### Calculated formation energies for crystals of space group P3m1

Values of formation energies for 19 crystals of space group P3m1. They were calculated in VASP with PBE. Unlike the other columns, the mean atomic mass is derived from the formula.

```
crystal,mean atomic mass (u),formation energy (eV/atom)
KNa2Nb3O9,34,-2.54
B2SbP3,39,-0.07
Al8Sb3P2N3,43,-0.28
MgCd2CoO4,47,-1.28
Ta2WSi3C6,59,0.10
TaNbGa2N4,59,-0.46
Si6Ge9Sn,59,0.06
HfVN2,64,-1.33
Ga2InSbN2,67,-0.16
Nb3Ge2SnC2,71,0.40
Hf3Nb3CN5,75,-1.31
Ni2CuSn,75,-0.11
BaCaAl4Si2Pb2,76,-0.14
LaGdSeO2,81,-3.09
AlTlAsP,84,-0.14
In6SbAs2P3,88,-0.19
MgCd2Te2Se,97,-0.68
In8Sb3As3P2,98,-0.15
MnHgPI,103,-0.06
```

The formation energy of Nb3Ge2SnC2 is 0.40 eV/atom, the highest here. The formation energy of LaGdSeO2 is −3.09 eV/atom, the lowest here. Formation energy says little about mean atomic mass in this set. No clear pattern shows. Split the table by whether the crystals contain oxygen. The 3 that do have a mean formation energy of −2.30 eV/atom. The others average −0.28 eV/atom.